# Crystals of three elements and their computed longitudinal speed of sound, transverse speed of sound, shear modulus and volume per atom

For 12 crystals of three elements, the following table gives the longitudinal speed of sound, transverse speed of sound, shear modulus and volume per atom. These values come from calculations with PBEsol, carried out in VASP.

```
crystal,structure,longitudinal speed of sound (km/s),transverse speed of sound (km/s),shear modulus (GPa),volume per atom (Å³)
GaIn2Bi3,I-4m2,2.8,1.45,14.97,35.821
CdHg2Te3,I-4m2,2.9,1.39,13.87,34.511
Al4BiSb3,Pmm2,4.3,2.41,27.38,29.963
Hg2TeS,P-4m2,2.9,1.23,11.73,29.886
K3TeF,Pm-3m,3.7,2.22,15.17,28.480
BaMg2P2,P-3m1,5.7,3.43,39.50,24.491
NbPtSi,half-Heusler,4.9,1.78,31.71,17.509
Sc2Al5Rh,I4/mmm,7.1,4.20,73.56,16.299
CaRu2P2,I4/mmm,6.2,3.76,91.16,15.668
TiAl4Mo,Amm2,6.8,3.57,58.39,15.165
Y2Sc3N5,Immm,8.6,5.28,142.15,12.449
Ni2NCl,P-4m2,5.1,2.20,26.92,12.426
```

The volume per atom ranges from 12.426 Å³ for Ni2NCl up to 35.821 Å³ for GaIn2Bi3, so these two crystals mark the smallest and the largest volume per atom in the table. On the whole, the longitudinal speed of sound and the volume per atom move in opposite directions: where the longitudinal speed of sound is higher, the volume per atom is mostly smaller, with some exceptions. Compare Sc2Al5Rh with Ni2NCl: Sc2Al5Rh has the higher longitudinal speed of sound, 7.1 km/s against 5.1 km/s, while its volume per atom of 16.299 Å³ is larger than the 12.426 Å³ of Ni2NCl. The 3 crystals that contain tellurium have a mean volume per atom of 30.959 Å³, compared with 19.977 Å³ for the remaining ones.